Table of bulk modulus, volume per atom, shear modulus and transverse speed of sound for crystals with the rock-salt structure

Listed below are 9 crystals with the rock-salt structure with their bulk modulus, volume per atom, shear modulus and transverse speed of sound, all calculated in SIESTA with LDA.

```json
[
  {"crystal": "HgSe", "bulk modulus (GPa)": 92, "volume per atom (Å³)": 22.199, "shear modulus (GPa)": 28.4, "transverse speed of sound (km/s)": 1.65},
  {"crystal": "GeSn", "bulk modulus (GPa)": 68, "volume per atom (Å³)": 23.188, "shear modulus (GPa)": 21.9, "transverse speed of sound (km/s)": 1.79},
  {"crystal": "BaO", "bulk modulus (GPa)": 85, "volume per atom (Å³)": 20.175, "shear modulus (GPa)": 42.5, "transverse speed of sound (km/s)": 2.61},
  {"crystal": "SnS", "bulk modulus (GPa)": 66, "volume per atom (Å³)": 23.381, "shear modulus (GPa)": 36.6, "transverse speed of sound (km/s)": 2.62},
  {"crystal": "CuO", "bulk modulus (GPa)": 236, "volume per atom (Å³)": 8.812, "shear modulus (GPa)": 60.4, "transverse speed of sound (km/s)": 2.84},
  {"crystal": "GeS", "bulk modulus (GPa)": 76, "volume per atom (Å³)": 19.035, "shear modulus (GPa)": 57.2, "transverse speed of sound (km/s)": 3.54},
  {"crystal": "MgS", "bulk modulus (GPa)": 78, "volume per atom (Å³)": 17.088, "shear modulus (GPa)": 56.9, "transverse speed of sound (km/s)": 4.57},
  {"crystal": "GaN", "bulk modulus (GPa)": 255, "volume per atom (Å³)": 9.298, "shear modulus (GPa)": 177.0, "transverse speed of sound (km/s)": 4.87},
  {"crystal": "CO", "bulk modulus (GPa)": 209, "volume per atom (Å³)": 7.378, "shear modulus (GPa)": 116.5, "transverse speed of sound (km/s)": 6.08}
]
```

Of the crystals listed, SnS has the largest volume per atom, at 23.381 Å³, and CO the smallest, at 7.378 Å³. The volume per atom mostly falls as the shear modulus rises across the table. One exception is SnS. It has a higher shear modulus than HgSe, 36.6 GPa against 28.4 GPa, but a larger volume per atom, 23.381 Å³ against 22.199 Å³. Crystals that contain oxygen, 3 in number, average 12.122 Å³ in volume per atom. The remaining ones average 19.032 Å³.